Point defects in crystals that contain nitrogen: calculated maximum gap near the Fermi level and defect formation energy

For 8 point defects in crystals that contain nitrogen, the table reports maximum gap near the Fermi level and defect formation energy. All entries come from PBE calculations run in SIESTA 5.4.2.

| crystal | crystal structure | defect | max. gap near the Fermi level (eV) | defect formation energy (eV) |
|---|---|---|---|---|
| Y2ScAlN4 | R-3m | N vacancy (next to 3 Sc and 3 Y), cell of 31 atoms | 0.4 | 4.0 |
| Al5GaIn2N8 | P3m1 | In-on-Al antisite (site 5 of 5), cell of 48 atoms | 1.1 | 3.1 |
| Al3Ga2InN6 | P3m1 | Al-on-In antisite, cell of 48 atoms | 1.9 | −3.8 |
| MgGeN2 | R-3m | H interstitial, cell of 29 atoms | 2.0 | 2.5 |
| AlGa5N6 | P31m | Ga vacancy (site 2 of 2), cell of 35 atoms | 1.4 | 7.0 |
| Al5GaN6 | Cm | Ga-on-Al antisite (site 3 of 5), cell of 36 atoms | 3.6 | 1.9 |
| AlBN2 | P-4m2 | Al-on-B antisite, cell of 32 atoms | 3.1 | −0.9 |
| AlGaInN3 | Cm | Ga vacancy (site 2 of 2), cell of 35 atoms | 0.6 | 7.0 |

At 3.6 eV, the maximum gap near the Fermi level of the Ga-on-Al antisite in Al5GaN6 is the largest listed. The N vacancy in Y2ScAlN4 sits at the other end with 0.4 eV. Sorting by defect formation energy shows a tendency: the higher the defect formation energy, the smaller the maximum gap near the Fermi level, with some departures. The Ga-on-Al antisite in Al5GaN6 and the Al-on-In antisite in Al3Ga2InN6 run against this tendency: the Ga-on-Al antisite in Al5GaN6 has the higher defect formation energy of the two (1.9 eV against −3.8 eV), yet its maximum gap near the Fermi level is larger (3.6 eV against 1.9 eV).